This file holds maximum zone-centre phonon frequency without LO shift, shear modulus and mean nearest-neighbour distance for 10 crystals that contain tungsten. The values come from MACE-MPA-0 calculations run in MACE 0.3.16.

```
crystal   structure  max. phonon at Γ, no LO shift (cm⁻¹)  shear modulus (GPa)  mean nearest-neighbour distance (Å)
Ta2WMoN4       Pmm2                                 559.2               160.69                               2.1870
CoNiWSi6       P3m1                                 391.8                41.59                               2.3277
AlWS4          Cmmm                                 403.2                29.43                               2.3367
Ta2W2CN        P2/m                                 498.1                91.90                               2.1354
TaW5N6         C2/m                                 577.1               205.18                               2.1759
WSiC2        Pmn2_1                                 669.0                89.36                               1.9095
MnW3          Pm-3n                                 144.9                79.03                               2.5295
HfWCN          P3m1                                 432.8                85.10                               2.1979
Ni4WMo3       P-6m2                                 193.1                43.07                               2.6291
Nb4WC2N3      P-6m2                                 603.0               156.51                               2.2190
```

Ni4WMo3 has the largest mean nearest-neighbour distance in the table, 2.6291 Å. WSiC2 has the smallest mean nearest-neighbour distance, 1.9095 Å. The table shows a trend. Where the mean nearest-neighbour distance is larger, the maximum zone-centre phonon frequency without LO shift is mostly lower. Compare Nb4WC2N3 and Ta2W2CN. Nb4WC2N3 has the larger mean nearest-neighbour distance, 2.2190 Å against 2.1354 Å. But its maximum zone-centre phonon frequency without LO shift is higher, 603.0 cm⁻¹ against 498.1 cm⁻¹.